### Crystals of space group I4/mmm compared by densities of states near the Fermi level

Using r2SCAN+rVV10 in VASP 6.6.1, we computed the densities of states near the Fermi level of 11 crystals of space group I4/mmm. The table summarizes what came out. Before these calculations, all structures had been relaxed with PBE. The mean atomic mass is listed for reference only. It is taken from the formula and was not calculated.

| crystal | mean atomic mass (u) | DOS within 0.2 eV of the Fermi level (states/eV per atom) |
|---|---|---|
| Zr2TiN3 | 45 | 0.36 |
| In3Sb2P | 103 | 0.57 |
| BaMnSb2 | 109 | 0.50 |
| LaNi2Sn2 | 99 | 0.74 |
| WGe2 | 110 | 0.24 |
| LaNi2Ge2 | 80 | 0.76 |
| AlSn2 | 88 | 0.53 |
| MgCu2 | 50 | 0.30 |
| Sc2MnS4Cl2 | 38 | 0.57 |
| PtRu4 | 120 | 0.93 |
| RhRu4 | 101 | 1.03 |

The highest density of states near the Fermi level in the table belongs to RhRu4, and the lowest density of states near the Fermi level belongs to WGe2. Knowing the density of states near the Fermi level of a crystal in this set does not tell you much about its mean atomic mass.